# Computed minimum direct gap, elastic constant C33 and Debye temperature: crystals that contain nitrogen

This table holds calculated minimum direct gap, elastic constant C33 and Debye temperature of 10 crystals that contain nitrogen. Method: PBEsol, program: GPAW 26.7.0.

```
crystal  structure  minimum direct gap (eV)  C33 (GPa)  elastic Debye temperature (K)
WN2       P6_3/mmc                     1.76       1021                         686.59
MoN2      P6_3/mmc                     1.30        996                         855.77
ScAlN2        R-3m                     2.50        510                         954.28
ScAlN2      P4/mmm                     0.60        412                        1001.53
TaPbNO2     P4/mmm                     0.50        399                         450.66
ScIn2N3      P-3m1                     1.23        358                         565.08
Al4CN2O      I-42m                     2.41        274                         834.25
Cu2CN2      I4/mmm                     1.25        235                         339.48
Al3As2N      I-4m2                     0.23        110                         443.38
NaSnN       P6_3mc                     1.37         89                         335.43
```

Where the Debye temperature is higher, the elastic constant C33 is usually higher too. An exception: ScAlN2 (P4/mmm) has a higher Debye temperature than WN2 (1001.53 K against 686.59 K), while its elastic constant C33 is lower (412 GPa against 1021 GPa). Al4CN2O is also an exception. Its Debye temperature is higher than that of TaPbNO2 (834.25 K against 450.66 K), yet its elastic constant C33 is lower (274 GPa against 399 GPa). The Debye temperature is highest for ScAlN2 (P4/mmm), at 1001.53 K, and lowest for NaSnN, at 335.43 K. Split by whether they contain scandium, the crystals give mean Debye temperature values of 840.30 K (3 crystals) and 563.65 K (the rest).